This table collects calculated surface energy and band gap for 9 films that contain tellurium, obtained with PBEsol in GPAW.

| crystal | crystal structure | film | surface energy (J/m²) | band gap (eV) |
|---|---|---|---|---|
| Cs2TeCl6(111) | Fm-3m | 6.0 Å | 0.061 | 2.718 |
| TeO2(001) | P4_12_12 | 9.3 Å | 0.610 | 2.418 |
| Y2TeO2(100) | I4/mmm | 3.9 Å | 0.951 | 1.296 |
| MnZnCdTe3(010) | Imm2 | 6.6 Å | 0.362 | 0.148 |
| MnHgTe2(11-20) | R3m | 6.8 Å | 0.301 | 0.000 |
| NbTe4(110) | P4/mcc | 18.4 Å | 0.281 | 0.000 |
| ReTeS(001) | F-43m | 10.0 Å | 0.655 | 0.000 |
| MgNiTe4(001) | P2_1/c | 13.4 Å | 0.284 | 0.000 |
| TaNbTe8(100) | P422 | 19.4 Å | 0.144 | 0.000 |

The values of surface energy span from 0.951 J/m² for Y2TeO2(100) down to 0.061 J/m² for Cs2TeCl6(111). In this set, the band gap does not follow the surface energy in any clear way.